**Calculated lattice parameter a, density, density of states near the Fermi level and band gap of crystals of space group Fm-3m that contain oxygen**

Calculated lattice parameter a, density, density of states near the Fermi level and band gap (method LDA, code VASP) are tabulated for 8 crystals of space group Fm-3m that contain oxygen.

```json
[
  {"crystal": "Sr2LaTiO6", "a (Å)": 8.335, "density (g/cm³)": 5.3, "DOS within 0.2 eV of the Fermi level (states/eV per atom)": 0.697, "band gap (eV)": 0.00},
  {"crystal": "La2TiMnO6", "a (Å)": 7.613, "density (g/cm³)": 7.2, "DOS within 0.2 eV of the Fermi level (states/eV per atom)": 0.291, "band gap (eV)": 0.00},
  {"crystal": "Sr2LaZrO6", "a (Å)": 8.575, "density (g/cm³)": 5.3, "DOS within 0.2 eV of the Fermi level (states/eV per atom)": 0.582, "band gap (eV)": 0.00},
  {"crystal": "La2ScRuO6", "a (Å)": 7.867, "density (g/cm³)": 7.1, "DOS within 0.2 eV of the Fermi level (states/eV per atom)": 0.435, "band gap (eV)": 0.00},
  {"crystal": "Sr2TiBiO6", "a (Å)": 8.161, "density (g/cm³)": 6.5, "DOS within 0.2 eV of the Fermi level (states/eV per atom)": 0.194, "band gap (eV)": 0.00},
  {"crystal": "La2AlRuO6", "a (Å)": 7.628, "density (g/cm³)": 7.5, "DOS within 0.2 eV of the Fermi level (states/eV per atom)": 0.416, "band gap (eV)": 0.00},
  {"crystal": "BaLaTi2O6", "a (Å)": 7.828, "density (g/cm³)": 6.5, "DOS within 0.2 eV of the Fermi level (states/eV per atom)": 0.242, "band gap (eV)": 0.00},
  {"crystal": "La2TiBiO6", "a (Å)": 8.258, "density (g/cm³)": 7.4, "DOS within 0.2 eV of the Fermi level (states/eV per atom)": 0.743, "band gap (eV)": 0.00}
]
```

Crystals with a higher density tend to have a smaller lattice parameter a. La2TiBiO6 and BaLaTi2O6 do not follow this: La2TiBiO6 has the higher density (7.4 g/cm³ against 6.5 g/cm³), but its lattice parameter a is larger (8.258 Å against 7.828 Å). The 3 crystals that contain strontium have a mean lattice parameter a of 8.357 Å. For the others, the mean is 7.839 Å.

With LDA, calculated band gaps usually come out smaller than measured.